None of the values below were measured. The distance to the site's neighbours and change in volume per atom of these 9 point defects in crystals that contain germanium were calculated with PBE in GPAW 26.7.0.

\begin{tabular}{lrrrr}
\hline
crystal & crystal structure & defect & mean distance to neighbours (Å) & change in volume (\%) \\
\hline
Si7Ge3 & Cm & Al-doped, cell of 30 atoms & 2.451 & 0.4 \\
Si5GeSn2 & P3m1 & Al-doped, cell of 32 atoms & 2.465 & 0.1 \\
Si11Ge & P-4m2 & 9.09\% Al & 2.495 & 2.3 \\
Ge & R-3m & 3.12\% Ga, +1.6\% biaxial strain in the (111) plane & 2.502 & 0.1 \\
Si3Ge5 & P3m1 & 20\% Al & 2.522 & 0.6 \\
SiGe & wurtzite & In-doped, cell of 36 atoms & 2.585 & 1.5 \\
PtGe2 & Pnnm & 12.5\% Ga, +1\% biaxial strain in the (100) plane & 2.585 & 0.5 \\
BeGeAs2 & R3m & Sb-doped, cell of 28 atoms & 2.672 & 2.1 \\
HfTi3Si2Ge2 & Pm & 16.7\% Ta & 2.739 & 0.1 \\
\hline
\end{tabular}

In this table, change in volume per atom and distance to the site's neighbours show no clear relation to each other.